### Calculated band gap and mean nearest-neighbour distance of films with (001) faces that contain potassium

For 14 films with (001) faces that contain potassium I computed the band gap and mean nearest-neighbour distance with PBEsol in Quantum ESPRESSO. The table gives the results.

```
crystal,crystal structure,film,band gap (eV),mean nearest-neighbour distance (Å)
Cs2KI3(001),–,"10 Å, Cs at the surface",3.8,3.5025
KNa2I3(001),–,"10 Å, Na at the surface",3.5,3.2806
Cs2K(001),–,"8 Å, Cs at the surface",0.0,4.9499
K2MnF4(001),I4/mmm,19.7 Å,1.0,2.2429
KSbO2(001),C2/c,11.5 Å,1.8,2.1465
KCl(001),rock salt,9.4 Å,5.0,3.0998
KLi2(001),–,"8 Å, Li at the surface",0.0,3.2545
RbK2Br3(001),–,"10 Å, K at the surface",4.2,3.3142
KPb2(001),–,"8 Å, Pb at the surface",0.0,3.1951
K(001),–,"8 Å, K at the surface",0.0,4.5308
KI(001),–,"8 Å, K at the surface",3.8,3.3795
KF(001),rock salt,10.6 Å,5.3,2.6221
Rb2KI3(001),–,"10 Å, Rb at the surface",4.0,3.4960
KTcO4(001),I4_1/a,6.3 Å,3.5,1.8921
```

Across these crystals, the mean nearest-neighbour distance shows no clear dependence on the band gap.